**Results for point defects in crystals that contain platinum: gap between filled and empty levels and defect formation energy**

The following table contains the calculated gap between filled and empty levels and defect formation energy for 11 point defects in crystals that contain platinum. All values were obtained with r2SCAN in GPAW.

| crystal | crystal structure | defect | gap between filled and empty levels (eV) | defect formation energy (eV) |
|---|---|---|---|---|
| YPtBi | half-Heusler | Bi vacancy, cell of 23 atoms | 0.000 | 3.4 |
| ZrPtSi | Pnma | Si-on-Pt antisite, cell of 24 atoms | 0.000 | 2.3 |
| PtP2 | Pa-3 | H interstitial, cell of 25 atoms | 0.000 | 2.1 |
| TiPtSn | half-Heusler | Sn vacancy, cell of 23 atoms | 0.000 | 4.4 |
| KPt2Se3 | R-3m | Se vacancy, cell of 23 atoms | 0.142 | 2.9 |
| Hf2NiPtGe2 | P-4m2 | Ni-on-Pt antisite, cell of 24 atoms | 0.369 | 0.8 |
| Ti2Pt2SiGe | R3m | Ge-on-Ti antisite (site 1 of 2), cell of 24 atoms | 0.429 | 2.6 |
| Pt2SnSe3S3 | – | Se vacancy (site 3 of 3), sheet, cell of 26 atoms | 0.436 | 2.1 |
| Li2PtH4 | I4/mmm | H vacancy, cell of 27 atoms | 0.618 | 1.5 |
| PtSnSeS3 | Ima2 | Se-on-S antisite (next to 2 Pt and 1 Sn), cell of 24 atoms | 0.630 | 0.1 |
| Na2PtC2 | P-3m1 | Pt vacancy, cell of 29 atoms | 0.685 | 1.8 |

The defect formation energy tended to be lower where the gap between filled and empty levels was larger, with some exceptions. For the Se vacancy in KPt2Se3 and the H interstitial in PtP2, the relation was reversed: the Se vacancy in KPt2Se3 had the larger gap between filled and empty levels (0.142 eV, compared with 0.000 eV), yet its defect formation energy (2.9 eV) was higher than that of the H interstitial in PtP2 (2.1 eV). The defects carried no charge, and the pure elements served as the reference for exchanged atoms in their energies.